Computed mean nearest-neighbour distance, density and density of states near the Fermi level of crystals that contain sodium

Calculated here with PBEsol in ABINIT 10.8.3: mean nearest-neighbour distance, density and density of states near the Fermi level of 6 crystals that contain sodium, one row per crystal. The column for mean atomic mass is fixed by each formula and was not calculated.

| crystal | mean atomic mass (u) | mean nearest-neighbour distance (Å) | density (g/cm³) | DOS within 0.2 eV of the Fermi level (states/eV per atom) |
|---|---|---|---|---|
| NaPb (P4/mmm) | 115.09 | 3.3835 | 6.91 | 0.44 |
| NaIn (Fd-3m) | 68.91 | 3.1683 | 4.67 | 0.24 |
| NaFeAs (P4/nmm) | 51.25 | 2.5247 | 4.98 | 0.54 |
| NaSi (rock salt) | 25.54 | 2.8935 | 1.75 | 0.72 |
| Na2PbClF6 (Fm-3m) | 40.26 | 2.3889 | 3.25 | 0.77 |
| NaSi (CsCl type) | 25.54 | 2.9404 | 2.17 | 0.40 |

At the top of the range sits Na2PbClF6, with a density of states near the Fermi level of 0.77 states/eV per atom. NaIn is at the bottom with 0.24 states/eV per atom. On the whole, mean nearest-neighbour distance and density of states near the Fermi level move in opposite directions. Where the mean nearest-neighbour distance is larger, the density of states near the Fermi level is mostly lower. Not every pair follows the tendency. The mean nearest-neighbour distance of NaPb is larger than that of NaIn (3.3835 Å versus 3.1683 Å), while its density of states near the Fermi level of 0.44 states/eV per atom is higher than the 0.24 states/eV per atom of NaIn.